## Minimum direct gap and effective electron mass for a set of crystals of space group R3m that contain nitrogen

The values in the table below are the minimum direct gap and effective electron mass of 7 crystals of space group R3m that contain nitrogen, calculated with LDA using Quantum ESPRESSO 7.5. Before these calculations, the structures were relaxed with PBEsol.

| crystal | minimum direct gap (eV) | electron mass (mₑ) |
|---|---|---|
| TiSi2N4 | 1.541 | 0.771 |
| ZnSiN2 | 0.804 | 0.243 |
| Si2GeN4 | 2.498 | 0.372 |
| ZrSi2N4 | 2.185 | 0.785 |
| HfSi2N4 | 2.330 | 0.331 |
| BaSrBrN | 1.465 | 0.568 |
| NaCNO | 4.355 | 0.649 |

As far as this table goes, the effective electron mass shows no clear dependence on the minimum direct gap. The series TiSi2N4 0.771 mₑ, ZrSi2N4 0.785 mₑ, HfSi2N4 0.331 mₑ, in which a single element is replaced by the next one down its group, shows the effective electron mass going up at some steps and down at others.